# Data brief on films that contain germanium: surface energy and mean nearest-neighbour distance

This brief covers 12 films that contain germanium. The surface energy and mean nearest-neighbour distance in the table come from my PET-OMAD-S calculations in UPET 0.3.1.

| crystal | crystal structure | film | surface energy (J/m²) | mean nearest-neighbour distance (Å) |
|---|---|---|---|---|
| RhGe(001) | P2_13 | 12.1 Å | 1.27 | 2.472 |
| Sc2GeTe3Se(010) | Imm2 | 5.9 Å | 0.25 | 2.696 |
| HfGe2(001) | Cmcm | 7.5 Å | 1.35 | 2.620 |
| HfPtGe2(010) | Pmn2_1 | 11.7 Å | 1.33 | 2.599 |
| V2WGe6(001) | C222 | 6.6 Å | 1.49 | 2.590 |
| YGe3(001) | Cmcm | 9.7 Å | 1.09 | 2.590 |
| CoNiGe2(010) | Pmc2_1 | 11.7 Å | 2.12 | 2.305 |
| SiGeC(11-20) | P3m1 | 6.7 Å | 1.06 | 1.903 |
| Si2GeC5(010) | Cm | 6.0 Å | 2.18 | 1.629 |
| Ga3Ge2(10-11) | R-3m | 7.9 Å | 0.46 | 2.661 |
| CoGe(001) | P2_13 | 13.9 Å | 1.49 | 2.341 |
| SrPd2Ge2(100) | I4/mmm | 6.5 Å | 0.92 | 2.601 |

As a rule, the mean nearest-neighbour distance is smaller where the surface energy is higher, with some exceptions. V2WGe6(001) and SiGeC(11-20) do not fit the tendency. With 1.49 J/m² against 1.06 J/m², V2WGe6(001) has the higher surface energy, while its mean nearest-neighbour distance of 2.590 Å is larger than the 1.903 Å of SiGeC(11-20).

A second exception: HfGe2(001) has the higher surface energy (1.35 J/m² against 1.09 J/m² for YGe3(001)), yet its mean nearest-neighbour distance is larger (2.620 Å against 2.590 Å). The surface energy is highest for Si2GeC5(010) and lowest for Sc2GeTe3Se(010), at 2.18 J/m² and 0.25 J/m² respectively.